## Effective hole mass and band gap of crystals that contain oxygen

Below, 6 crystals that contain oxygen are listed together with their effective hole mass and band gap. All values were obtained from calculations with LDA in VASP. Before the present calculations, all structures had been relaxed using r2SCAN+D3(BJ).

```
crystal          hole mass (mₑ)  band gap (eV)
H3Se2C4NO (P-1)            0.45           0.62
BiIO (Pnma)                0.74           1.86
ZnSnO2 (P4mm)              0.83           0.70
SbPO4 (P2_1/m)             0.91           4.00
HgH3CSO3 (C2/c)            2.05           3.01
CO2 (Pnma)                 3.62           6.39
```

A larger band gap is in general accompanied by a larger effective hole mass. One departure is seen for BiIO, whose band gap of 1.86 eV is larger than the 0.70 eV of ZnSnO2, while its effective hole mass of 0.74 mₑ is smaller than the 0.83 mₑ of ZnSnO2. The 3 crystals that contain carbon have a mean effective hole mass of 2.04 mₑ, against 0.83 mₑ for the remaining ones.